Transverse speed of sound and volume per atom of crystals with the rock-salt structure from calculation

We report the transverse speed of sound and volume per atom of 7 crystals with the rock-salt structure. Each value was calculated with CHGNet 0.3.0, as implemented in the chgnet package.

| crystal | transverse speed of sound (km/s) | volume per atom (Å³) |
|---|---|---|
| TiN | 3.707 | 9.6 |
| NaH | 2.838 | 14.0 |
| ScP | 2.692 | 19.0 |
| YP | 2.362 | 22.9 |
| LaP | 1.756 | 27.1 |
| YBi | 1.286 | 32.0 |
| PbSe | 0.730 | 30.0 |

A larger volume per atom is, in most cases, accompanied by a lower transverse speed of sound. Compared with PbSe, YBi has a larger volume per atom (32.0 Å³ against 30.0 Å³) but a higher transverse speed of sound (1.286 km/s against 0.730 km/s), contrary to the trend. In the series ScP 2.692 km/s, YP 2.362 km/s, LaP 1.756 km/s, the transverse speed of sound falls at each step down the group. The transverse speed of sound is highest for TiN (3.707 km/s) and lowest for PbSe (0.730 km/s).